## Table of mean nearest-neighbour distance, density and band gap for crystals that contain barium

We have now calculated the mean nearest-neighbour distance, density and band gap for 13 crystals that contain barium, using r2SCAN in GPAW, and the results are collected in the table. The mean atomic mass in the table follows from the formula alone, so no calculation was needed for it.

| crystal | structure | mean nearest-neighbour distance (Å) | mean atomic mass (u) | density (g/cm³) | band gap (eV) |
|---|---|---|---|---|---|
| BaAu2 | P6/mmm | 3.04 | 177 | 10.2 | 0.00 |
| Ba2LaPO6 | Fm-3m | 2.05 | 54 | 6.4 | 4.72 |
| Ba2Ni5Ge4 | C2/m | 2.50 | 78 | 6.8 | 0.00 |
| BaSrPb2O6 | P4/mmm | 2.30 | 74 | 7.9 | 0.00 |
| BaTiO3 | P6_3/mmc | 2.16 | 47 | 5.2 | 2.09 |
| BaLaCuBO5 | P4bm | 1.86 | 48 | 6.1 | 0.00 |
| BaSrLa2Cu2B2O10 | P4 | 1.85 | 45 | 5.8 | 0.00 |
| Ba2VInO6 | P4/mmm | 2.14 | 54 | 6.5 | 0.00 |
| Ba2SO | Pmma | 2.89 | 81 | 5.1 | 1.68 |
| BaBe2As2 | I4/mmm | 2.55 | 61 | 5.1 | 0.35 |
| BaFe2P2 | I4/mmm | 2.43 | 62 | 5.8 | 0.00 |
| BaTiO3 | P4mm | 2.09 | 47 | 5.9 | 2.20 |
| BaAgBi | P6_3/mmc | 3.16 | 151 | 7.5 | 0.00 |

The mean nearest-neighbour distance ranges from 1.85 Å for BaSrLa2Cu2B2O10 up to 3.16 Å for BaAgBi. On the whole, the mean atomic mass follows the mean nearest-neighbour distance upward, although some crystals may not fit the trend. Compare BaTiO3 (P6_3/mmc) with Ba2LaPO6. The mean nearest-neighbour distance is larger for BaTiO3 (P6_3/mmc) (2.16 Å against 2.05 Å), but the mean atomic mass of BaTiO3 (P6_3/mmc) is lower (47 u against 54 u). Likewise, BaBe2As2 has a larger mean nearest-neighbour distance than BaSrPb2O6 (2.55 Å and 2.30 Å), while its mean atomic mass is lower, with 61 u for BaBe2As2 and 74 u for BaSrPb2O6.